Point defects in crystals that contain hafnium: maximum atomic spin moment and change in volume per atom

Here are the maximum atomic spin moment and change in volume per atom of 11 point defects in crystals that contain hafnium, as obtained from PBEsol calculations with Quantum ESPRESSO.

```
crystal	crystal structure	defect	max. spin moment of an atom (μB)	change in volume (%)
SrHf2PbO6	I-42m	V-doped, cell of 40 atoms	0.764	-2.0
Hf3TiO8	P-43m	Cu-doped, cell of 48 atoms	0.991	0.0
HfGe3O8	Cmmm	12.5% N	0.659	1.6
HfCr3N4	Pm-3m	Zr-doped, cell of 32 atoms	2.312	1.8
ZrHfO4	I4_1/a	6.25% N	0.595	1.9
Zr3HfO8	P-4m2	16.7% Y	0.097	2.0
BaSrHf2O6	Cmmm	16.7% N	0.584	2.0
Hf2SiSnO8	I-4m2	In-doped, cell of 48 atoms	0.095	2.3
HfTiO4	C2	25% F	0.693	4.5
Sr3HfTi2O9	P-3m1	Bi-doped, cell of 30 atoms	0.121	6.1
HfO2	P4_2/nmc	La-doped, cell of 24 atoms	0.090	7.3
```

The extremes of the change in volume per atom are La-doped HfO2 at 7.3 % and V-doped SrHf2PbO6 at −2.0 %. There is a tendency for the maximum atomic spin moment to be smaller where the change in volume per atom is larger. An exception to this is HfTiO4 with 25% F compared with Zr3HfO8 with 16.7% Y. Its change in volume per atom is larger (4.5 % against 2.0 %), and still its maximum atomic spin moment (0.693 μB) is larger than that of Zr3HfO8 with 16.7% Y (0.097 μB).